## Computed minimum direct gap and electron affinity of films with (11-20) faces

We run CP2K 2026.2 with PBE+D4 on 10 films with (11-20) faces and report their calculated minimum direct gap and electron affinity in the table.

| crystal | crystal structure | film | minimum direct gap (eV) | electron affinity (eV) |
|---|---|---|---|---|
| Li4SeS(11-20) | R-3m | 10.4 Å | 3.157 | 2.168 |
| KBrO3(11-20) | R3m | 11.8 Å | 3.714 | 2.732 |
| ZnCdTe2(11-20) | P3m1 | 4.5 Å | 2.626 | 2.970 |
| CaCdF4(11-20) | R-3m | 5.7 Å | 3.760 | 3.121 |
| Li2In2S3O(11-20) | – | 8 Å, O at the surface | 2.281 | 3.513 |
| GaInSbN(11-20) | P3m1 | 3.9 Å | 1.355 | 3.555 |
| Cd2HgSeS2(11-20) | P3m1 | 4.2 Å | 1.801 | 3.916 |
| AlGaInAs3(11-20) | P3m1 | 8.2 Å | 1.191 | 3.933 |
| Li2In2TeS3(11-20) | – | 8 Å, Te at the surface | 1.772 | 4.037 |
| BP(11-20) | wurtzite | 8.0 Å | 1.693 | 4.612 |

Crystals with a larger electron affinity mostly have a smaller minimum direct gap. One exception involves CaCdF4(11-20) and Li4SeS(11-20). The electron affinity of CaCdF4(11-20) is larger (3.121 eV against 2.168 eV), but its minimum direct gap is larger (3.760 eV against 3.157 eV).

The comparison of Li2In2TeS3(11-20) with GaInSbN(11-20) gives a further exception. With 4.037 eV against 3.555 eV, Li2In2TeS3(11-20) has the larger electron affinity, while its minimum direct gap of 1.772 eV is larger than the 1.355 eV of GaInSbN(11-20). The electron affinity reaches its maximum for BP(11-20) (4.612 eV) and its minimum for Li4SeS(11-20) (2.168 eV).